# Calculated band gap, volume per atom, effective hole mass and formation energy of crystals that contain scandium

For 13 crystals that contain scandium we tabulate the band gap, volume per atom, effective hole mass and formation energy. These are computed results, obtained with PBEsol using VASP 6.6.1.

\begin{tabular}{lrrrrr}
\hline
crystal & structure & band gap (eV) & volume per atom (Å³) & hole mass (mₑ) & formation energy (eV/atom) \\
\hline
ScAlO3 & R-3c & 3.96 & 9.42 & 0.91 & -3.305 \\
Ba2ScTaO6 & Fm-3m & 3.02 & 13.88 & 1.28 & -3.296 \\
Sc2ZnO4 & spinel & 2.96 & 11.80 & 0.92 & -3.001 \\
Mg4ScAlO7 & P6\_3/mmc & 3.40 & 11.29 & 1.29 & -2.977 \\
LaScZnO4 & I4mm & 0.41 & 12.48 & 0.71 & -2.639 \\
Sc6AlInN8 & Pmm2 & 0.31 & 11.05 & 0.46 & -1.663 \\
Sc5AlGaN7 & Cm & 0.32 & 10.57 & 0.46 & -1.659 \\
Sc3GaN4 & P-43m & 1.95 & 13.52 & 2.34 & -1.380 \\
ScCuS2 & P3m1 & 0.76 & 17.56 & 0.40 & -1.346 \\
Y2ScGaN4 & P-42m & 0.51 & 15.17 & 1.35 & -1.250 \\
NaScTe2 & I4/mcm & 0.66 & 29.78 & 0.53 & -0.959 \\
ScSbSe3 & R3m & 0.72 & 24.57 & 0.41 & -0.509 \\
LaScB2Te6 & R-3 & 0.73 & 31.16 & 0.35 & -0.334 \\
\hline
\end{tabular}

For the volume per atom, the extremes are LaScB2Te6 (31.16 Å³) and ScAlO3 (9.42 Å³), the former being the largest and the latter the smallest. The formation energy and the volume per atom tend to rise together: a higher formation energy mostly goes with a larger volume per atom. One case running against this is Sc5AlGaN7, whose formation energy (−1.659 eV/atom) exceeds that of Ba2ScTaO6 (−3.296 eV/atom) while its volume per atom (10.57 Å³) is smaller than that of Ba2ScTaO6 (13.88 Å³). The mean volume per atom is 10.58 Å³ among the 4 crystals that contain aluminium and 18.88 Å³ among those that do not.

Keep in mind that PBEsol usually underestimates band gaps compared with measurement. Calculations of this kind do not show whether all of these crystals can actually be made, and some of them exist only on paper.